**A table of minimum direct gap and formation energy for crystals that contain lanthanum**

We calculated the minimum direct gap and formation energy of 11 crystals that contain lanthanum with PBEsol, using VASP, and collect the results here. Unlike the other columns, the mean atomic mass is taken from the formula rather than calculated.

| crystal | structure | minimum direct gap (eV) | mean atomic mass (u) | formation energy (eV/atom) |
|---|---|---|---|---|
| La4MgP4O | P-43m | 0.15 | 72.0 | -1.5504 |
| NaLaSn2O6 | Imm2 | 2.22 | 49.5 | -2.2155 |
| La3ScO6 | P3m1 | 3.45 | 55.8 | -3.4501 |
| KLaHf2O6 | I-42m | 4.09 | 63.1 | -3.3849 |
| La2Si2O7 | P2_1/m | 4.93 | 40.5 | -3.3009 |
| LaYO3 | R32 | 4.18 | 55.2 | -3.5413 |
| La2ZnNiO6 | R-3 | 1.00 | 49.8 | -2.3800 |
| LaTi2AgO6 | P4/mmm | 2.09 | 43.9 | -2.8353 |
| La2O3 | P-3m1 | 3.87 | 65.2 | -3.5210 |
| La3GeI5 | P-1 | 0.34 | 124.9 | -1.4699 |
| KLaTaInO6 | P4mm | 2.31 | 57.0 | -2.6517 |

Of all the crystals listed, La3GeI5 has the highest formation energy (-1.4699 eV/atom) and LaYO3 the lowest (-3.5413 eV/atom). In general, crystals with a larger minimum direct gap have a lower formation energy, although the relation is only approximate. Compare La2Si2O7 and La2O3. The minimum direct gap is larger for La2Si2O7 (4.93 eV against 3.87 eV), but the formation energy of La2Si2O7 is higher (-3.3009 eV/atom against -3.5210 eV/atom), contrary to the trend.